## Calculated change in volume per atom and distance to the site's neighbours of point defects in crystals that contain mercury

The table lists the change in volume per atom and distance to the site's neighbours of 15 point defects in crystals that contain mercury, all calculated with r2SCAN in VASP.

```
crystal       crystal structure                                         defect  change in volume (%)  mean distance to neighbours (Å)
CdHgS2                      R3m                     Al-doped, cell of 28 atoms                 -0.96                           2.2809
Cd3HgS4                   P-43m                     Au-doped, cell of 32 atoms                 -0.86                           2.4769
CdHgTeS                    Pmm2  25% Au, +2% biaxial strain in the (001) plane                 -1.93                           2.6242
HgTe                zinc blende                     Fe-doped, cell of 32 atoms                 -1.48                           2.6347
MgHg2Te2Se                 P3m1                                         25% Ag                 -2.67                           2.6890
CdHg2Te3                   P3m1                     Sb-doped, cell of 24 atoms                 -0.66                           2.7451
MgHg3Te4                  I-42m                     Sb-doped, cell of 32 atoms                 -0.28                           2.7493
In3Ag3Hg2Te8                P-4                     Cd-doped, cell of 32 atoms                 -0.03                           2.8341
Cd2Hg2Te3Se                 R3m                     In-doped, cell of 32 atoms                  0.84                           2.8394
HgCdTe2                     R3m                     In-doped, cell of 28 atoms                  1.15                           2.8552
Cd2Hg5Te7                   R3m                                         20% In                  2.43                           2.9055
Cd3Hg3SeS5                 P3m1                                         20% Bi                  5.86                           2.9141
Cd3Hg3Se4S2                P3m1                     Cl-doped, cell of 36 atoms                  1.06                           2.9311
MgHgTe2                     R3m                     Na-doped, cell of 28 atoms                  0.93                           2.9672
TaHg3                Cu3Au type                                       16.7% Pb                  3.78                           3.0839
```

Cd3Hg3SeS5 with 20% Bi has the largest change in volume per atom in the table, 5.86 %, and MgHg2Te2Se with 25% Ag has the smallest, at -2.67 %. There is a tendency for the change in volume per atom to be larger in crystals whose distance to the site's neighbours is larger. Compare MgHg2Te2Se with 25% Ag with Al-doped CdHgS2: a larger distance to the site's neighbours for MgHg2Te2Se with 25% Ag (2.6890 Å against 2.2809 Å) comes with a smaller change in volume per atom (-2.67 % against -0.96 %). For Cd3Hg3SeS5 with 20% Bi and Cl-doped Cd3Hg3Se4S2, the distances to the site's neighbours almost match at 2.9141 Å and 2.9311 Å, yet the changes in volume per atom are clearly apart, 5.86 % against 1.06 %.